Below are 6 point defects in crystals that contain arsenic. For each one, the table shows the maximum atomic spin moment and gap between filled and empty levels that come out of our PBEsol calculations in CP2K. Before these calculations, we relax the crystal structures with a different method, r2SCAN.

```
crystal     crystal structure                                            defect  max. spin moment of an atom (μB)  gap between filled and empty levels (eV)
AlAs              zinc blende                        Fe-doped, cell of 54 atoms                              3.78                                     0.214
Al5As2P3                I-4m2  Al-on-P antisite (site 1 of 2), cell of 50 atoms                              0.73                                     0.123
AlGa2InAs4                R3m                        Ru-doped, cell of 48 atoms                              0.51                                     0.000
MgSiAs2O8                Amm2                  H interstitial, cell of 25 atoms                              0.39                                     0.131
AlBAs2             I2_12_12_1        As vacancy (site 3 of 3), cell of 31 atoms                              0.37                                     0.000
Sr3AsBr3                Pm-3m               Br-on-As antisite, cell of 28 atoms                              0.00                                     0.000
```

If we compare any two crystals, the one with the larger maximum atomic spin moment most often has the larger gap between filled and empty levels as well. One exception shows up with the Al-on-P antisite in Al5As2P3 and the H interstitial in MgSiAs2O8: the Al-on-P antisite in Al5As2P3 has the larger maximum atomic spin moment (0.73 μB against 0.39 μB), and still its gap between filled and empty levels is smaller, 0.123 eV against 0.131 eV.